The band gap, density of states near the Fermi level, density and lattice parameter a below were calculated for 8 crystals of space group P6_3mc that contain sulfur with rev-vdW-DF2, using VASP.

```
crystal,band gap (eV),DOS within 0.2 eV of the Fermi level (states/eV per atom),density (g/cm³),a (Å)
MoS2,0.0,0.394,5.08,3.1737
ReSeS,0.0,0.760,8.89,3.1578
VS2,0.0,0.727,3.77,3.1602
WS2,0.0,0.361,7.76,3.1868
PbS2,0.0,0.297,6.35,3.8861
ReTeS,0.0,0.810,9.27,3.2715
GeS,0.0,0.071,3.89,3.5911
SnS,0.0,0.077,4.76,3.9080
```

At 3.9080 Å, the lattice parameter a of SnS is the largest in the table. At 3.1578 Å, that of ReSeS is the smallest. In most cases, a crystal with a higher density of states near the Fermi level has a smaller lattice parameter a. Compare ReTeS and MoS2: the density of states near the Fermi level of ReTeS is higher (0.810 states/eV per atom against 0.394 states/eV per atom), but its lattice parameter a is larger (3.2715 Å against 3.1737 Å).